For 8 crystals of the WC type I calculated the Fermi velocity and density of states near the Fermi level with HSE06, using VASP, and collected the results in the table below. Before these calculations, the structures had been relaxed with a different method, r2SCAN. The mean atomic mass column needs no calculation at all, since the formula fixes it.

```
crystal  mean Fermi velocity (×10⁵ m/s)  DOS within 0.2 eV of the Fermi level (states/eV per atom)  mean atomic mass (u)
BP                               17.961                                                       0.25                  20.9
LuTe                              6.562                                                       0.68                 151.3
TiTe                              2.994                                                       0.17                  87.7
AlP                              14.056                                                       0.23                  29.0
NbC                               5.277                                                       0.60                  52.5
GaP                              13.047                                                       0.30                  50.3
MoN                               8.081                                                       0.43                  55.0
VSe                               6.115                                                       0.53                  65.0
```

In this set, BP has the highest Fermi velocity, 17.961 ×10⁵ m/s, and TiTe the lowest, 2.994 ×10⁵ m/s. There is a general tendency for the mean atomic mass to be lower when the Fermi velocity is higher, but it is a tendency, not a strict rule. Compare LuTe with NbC. Although LuTe has the higher Fermi velocity, 6.562 ×10⁵ m/s against 5.277 ×10⁵ m/s, its mean atomic mass of 151.3 u is higher than that of NbC, 52.5 u. Among the 3 crystals that contain phosphorus, the mean Fermi velocity is 15.021 ×10⁵ m/s. The remaining crystals give 5.806 ×10⁵ m/s. The Fermi velocity drops step by step along BP 17.961 ×10⁵ m/s, AlP 14.056 ×10⁵ m/s, GaP 13.047 ×10⁵ m/s, where only one element changes down a single group.